## Calculated formation energy and density of states near the Fermi level of crystals of space group Cm

The table below lists the formation energy and density of states near the Fermi level of 8 crystals of space group Cm, as calculated with PBEsol in VASP. The mean atomic mass is included for reference. It is determined by the formula, not by the calculations.

| crystal | formation energy (eV/atom) | DOS within 0.2 eV of the Fermi level (states/eV per atom) | mean atomic mass (u) |
|---|---|---|---|
| LuZr | 0.032 | 1.21 | 133.10 |
| GeSn7 | 0.036 | 0.09 | 112.95 |
| Bi2Sb2P3Cl3 | −0.064 | 0.29 | 86.08 |
| Ga3SbAs2P2 | −0.104 | 0.08 | 67.84 |
| ZrNb3C2 | −0.557 | 0.69 | 65.66 |
| Zn4Al5Au | 0.019 | 0.33 | 59.34 |
| Zn3CuO4 | −1.193 | 0.39 | 40.46 |
| Al2B3AsN4 | −0.685 | 0.08 | 21.73 |

The formation energy ranges from −1.193 eV/atom for Zn3CuO4 to 0.036 eV/atom for GeSn7. The data indicate that mean atomic mass and formation energy tend to increase together. A higher mean atomic mass is mostly accompanied by a higher formation energy. This does not hold for Ga3SbAs2P2 and Zn4Al5Au. The mean atomic mass is 67.84 u for Ga3SbAs2P2 and 59.34 u for Zn4Al5Au, whereas the formation energy is −0.104 eV/atom for Ga3SbAs2P2 and 0.019 eV/atom for Zn4Al5Au, so that the formation energy of Ga3SbAs2P2 is lower.